The values in the table are the maximum gap near the Fermi level, change in volume per atom and distance to the site's neighbours of 12 niobium-doped crystals, each calculated with r2SCAN in the unnamed plane-wave code.

```
crystal,crystal structure,defect,max. gap near the Fermi level (eV),change in volume (%),mean distance to neighbours (Å)
Y2O3,C2/m,"Nb-doped, cell of 30 atoms",3.1,-1.5,2.308
ZrO2,P4_2/nmc,"Nb-doped, cell of 24 atoms",3.3,-0.7,2.004
GeTe,R3m,"Nb-doped, cell of 54 atoms",0.5,-0.6,2.954
InP,wurtzite,"Nb-doped, cell of 36 atoms",0.5,-0.3,2.481
LaTaO4,Cmc2_1,"Nb-doped, cell of 24 atoms",3.7,0.0,1.992
TaAlO4,Pbcn,"Nb-doped, cell of 48 atoms",3.6,0.0,2.005
PbTiO3,P4mm,"Nb-doped, +2% biaxial strain in the (001) plane, cell of 40 atoms",2.2,0.0,2.023
Hf3TiO8,P-43m,"Nb-doped, cell of 48 atoms",3.6,0.5,1.970
Ge,diamond,"Nb-doped, cell of 32 atoms",0.3,1.2,2.538
AlN,wurtzite,"Nb-doped, cell of 48 atoms",3.0,1.5,2.100
Sr3V2O8,R-3m,"Nb-doped, cell of 26 atoms",4.1,2.9,1.834
SiN2,Pa-3,"Nb-doped, cell of 48 atoms",1.8,3.1,2.080
```

The distance to the site's neighbours and the maximum gap near the Fermi level tended to move in opposite directions in this table. A counterexample came from Nb-doped Y2O3 and Nb-doped PbTiO3: with 2.308 Å the distance to the site's neighbours of Nb-doped Y2O3 was larger than the 2.023 Å of Nb-doped PbTiO3, but its maximum gap near the Fermi level of 3.1 eV was larger than 2.2 eV. For the 7 crystals that contain oxygen, the average maximum gap near the Fermi level was 3.4 eV. The remaining crystals averaged 1.2 eV. At one end of the range was Nb-doped Sr3V2O8, with a maximum gap near the Fermi level of 4.1 eV. At the other was Nb-doped Ge, with 0.3 eV.